### Films with (100) faces, density of states near the Fermi level and work function

This table lists the density of states near the Fermi level and work function of 10 films with (100) faces, which I calculated with TM in VASP. All structures come from an earlier relaxation with r2SCAN, and I used them as they were.

| crystal | crystal structure | film | DOS within 0.2 eV of the Fermi level (states/eV per atom) | work function (eV) |
|---|---|---|---|---|
| HfNbO4(100) | P-42_1m | 4.8 Å | 0.37 | 3.7 |
| ZnGaCuIr(100) | I-4m2 | 7.6 Å | 0.40 | 4.5 |
| Hf2TiN3(100) | P2_1/m | 10.8 Å | 0.41 | 4.0 |
| NbAl3(100) | I4/mmm | 9.6 Å | 0.45 | 4.4 |
| Sc2AlSi2(100) | P4/mbm | 13.1 Å | 0.46 | 3.6 |
| LaCuAuGe2(100) | I-4m2 | 6.4 Å | 0.58 | 3.9 |
| Al4CoNiRu2(100) | I4/mmm | 10.4 Å | 0.62 | 4.9 |
| Ta2Ni3(100) | P4/nmm | 9.4 Å | 0.86 | 4.3 |
| Zr2Sb(100) | I4/mmm | 10.2 Å | 1.07 | 3.6 |
| Pd8Mo(100) | I4/mmm | 8.2 Å | 1.22 | 4.9 |

Knowing the work function of a crystal in this table tells little about its density of states near the Fermi level.